**Mean nearest-neighbour distance and minimum direct gap of sheets that contain iodine from calculation**

In what follows, 11 sheets that contain iodine are compared by their mean nearest-neighbour distance and minimum direct gap, all calculated with r2SCAN+D3(BJ) in VASP.

| crystal | form | mean nearest-neighbour distance (Å) | minimum direct gap (eV) |
|---|---|---|---|
| PbI2 | parallel, I over a deeper I | 3.24 | 2.906 |
| LaI3 | single layer | 3.18 | 3.592 |
| BiTeI | single layer | 3.12 | 2.229 |
| YSbI6 | 2 layers | 3.03 | 2.924 |
| SbI3 | 2 layers | 3.01 | 2.408 |
| CdI2 | single layer | 3.00 | 3.119 |
| Ag2IBr | 2 layers | 2.77 | 1.659 |
| Tl2Pt4Bi3I3 | single layer | 2.76 | 1.462 |
| BiSbS2I2 | 2 layers | 2.74 | 1.950 |
| BiIO | single layer | 2.69 | 2.349 |
| NbI2O | single layer | 2.33 | 1.219 |

Between NbI2O and PbI2 lies the full spread in mean nearest-neighbour distance, from 2.33 Å to 3.24 Å. Crystals with a larger minimum direct gap mostly have a larger mean nearest-neighbour distance as well. An exception appears with CdI2 and BiTeI. Although CdI2 has the larger minimum direct gap (3.119 eV against 2.229 eV), its mean nearest-neighbour distance of 3.00 Å is smaller than the 3.12 Å of BiTeI.